### Crystals that contain cadmium, calculated band gaps

Calculated values (MS2, GPAW) of the band gaps are listed for 15 crystals that contain cadmium. Structural relaxation was done separately, with PBE. The mean atomic mass follows directly from the formula and was not calculated.

| crystal | structure | mean atomic mass (u) | band gap (eV) |
|---|---|---|---|
| CdSiN2 | R3m | 42 | 0.000 |
| CdO | rock salt | 64 | 0.000 |
| ZnCd2S3 | P3m1 | 64 | 1.472 |
| MgCd | P3m1 | 68 | 0.000 |
| ZnCdSeS | Pmm2 | 72 | 1.210 |
| Cd2SnSeS2 | P3m1 | 81 | 0.000 |
| Cd2SeS | P3m1 | 84 | 1.005 |
| BaCd2P2 | P-3m1 | 85 | 0.991 |
| Cd2Sn2TeS3 | Pmmm | 86 | 0.000 |
| Cd3Se2S | P-3m1 | 88 | 0.000 |
| ZnCd3Se4 | P3m1 | 90 | 0.905 |
| Cd8Te3Se3S2 | Pm | 99 | 0.409 |
| ZnCd3Te2Se2 | Cmm2 | 102 | 0.742 |
| BaCd2As2 | P-3m1 | 102 | 0.363 |
| CdAu3 | Cu3Au type | 176 | 0.000 |

BaCd2P2 and Cd2Sn2TeS3: mean atomic mass 85 u and 86 u, band gap 0.991 eV and 0.000 eV. Almost equal in the one, clearly apart in the other. Sorting by mean atomic mass gives no clear order in the band gap. For the 4 crystals that contain zinc, the band gap averages 1.082 eV. For the remaining crystals it averages 0.252 eV.